Worked example with crystals that contain germanium and their band gaps

We calculated the band gaps for 6 crystals that contain germanium and collected the results in the table below. The method was HSE06+SOC, and the program was the unnamed code. As a first step, done beforehand, the crystal structures had been relaxed with PBE. Note for beginners: the mean atomic mass was obtained from the chemical formula alone, not from the calculations.

```
crystal    structure  band gap (eV)  mean atomic mass (u)
TiGe     zinc blende          0.622                 60.25
GeTe             R3m          0.669                100.11
GeSe             R3m          0.715                 75.80
GeS              R3m          0.724                 52.34
Si3Ge          P-4m2          0.912                 39.22
SiGe     zinc blende          1.097                 50.36
```

When we sorted the crystals by band gap, the mean atomic mass mostly went the other way: where the band gap was larger, the mean atomic mass was usually lower. The trend breaks for GeTe and TiGe. Although the band gap of GeTe is larger (0.669 eV, compared with 0.622 eV for TiGe), the mean atomic mass of GeTe is higher (100.11 u, compared with 60.25 u).